Calculated longitudinal speed of sound and estimated Vickers hardness for crystals of four elements

We report the longitudinal speed of sound and estimated Vickers hardness of 9 crystals of four elements. Each value was calculated with PET-OMat-S, as implemented in UPET 0.3.1.

| crystal | longitudinal speed of sound (km/s) | estimated Vickers hardness (GPa) |
|---|---|---|
| AlBSbP (Pmm2) | 5.178 | 3.39 |
| GaIn4Sb2P3 (Imm2) | 4.118 | 3.92 |
| AlIn2AsP2 (I-4m2) | 4.962 | 4.97 |
| Al2Ga3Sb3P2 (Cm) | 4.793 | 5.14 |
| Al4In2As3P3 (P3m1) | 5.423 | 5.19 |
| Ga2InAsP2 (Cc) | 4.996 | 5.83 |
| AlGa2As2P (P3m1) | 5.362 | 6.25 |
| AlB3As2P2 (R3m) | 7.099 | 9.76 |
| Si5GeSnC5 (Cm) | 8.565 | 17.33 |

Values of the longitudinal speed of sound lie between 4.118 km/s, for GaIn4Sb2P3, and 8.565 km/s, for Si5GeSnC5. A higher estimated Vickers hardness is, in most cases, accompanied by a higher longitudinal speed of sound. Al2Ga3Sb3P2 departs from this trend. Its estimated Vickers hardness is higher than that of AlBSbP (5.14 GPa against 3.39 GPa), yet its longitudinal speed of sound is lower (4.793 km/s against 5.178 km/s). The mean longitudinal speed of sound is 4.817 km/s among the 4 crystals that contain gallium and 6.245 km/s among the rest.